# Crystals of three elements: minimum optical phonon frequency and density

We ran SevenNet-0 calculations in SevenNet 0.13.0 for 7 crystals of three elements. The table shows the resulting minimum optical phonon frequency and density. The column with mean atomic mass needs no calculation. The formula fixes it.

```
crystal	min. optical phonon at Γ (cm⁻¹)	mean atomic mass (u)	density (g/cm³)
Li2NbSe2 (P-4m2)	63	53	4.07
CaNb2Se6 (P4_2/mnm)	-56	78	4.74
Sc2CO (P-6m2)	200	29	3.37
HgPdO2 (Pmna)	-31	85	9.35
RuWO5 (I4mm)	-94	52	4.90
ZrSiC2 (R3m)	142	36	4.46
BePt2Ge (Heusler)	-181	118	13.91
```

The minimum optical phonon frequency and the density mostly run against each other: a higher minimum optical phonon frequency usually means a lower density. HgPdO2 is an exception. Its minimum optical phonon frequency is higher than that of CaNb2Se6 (−31 cm⁻¹ against −56 cm⁻¹), but its density is higher (9.35 g/cm³ against 4.74 g/cm³). Sc2CO has the highest minimum optical phonon frequency, at 200 cm⁻¹. BePt2Ge has the lowest minimum optical phonon frequency, at −181 cm⁻¹. Imaginary phonon frequencies appear in the table as negative numbers. Any one of them shows that the structure is not stable as it is.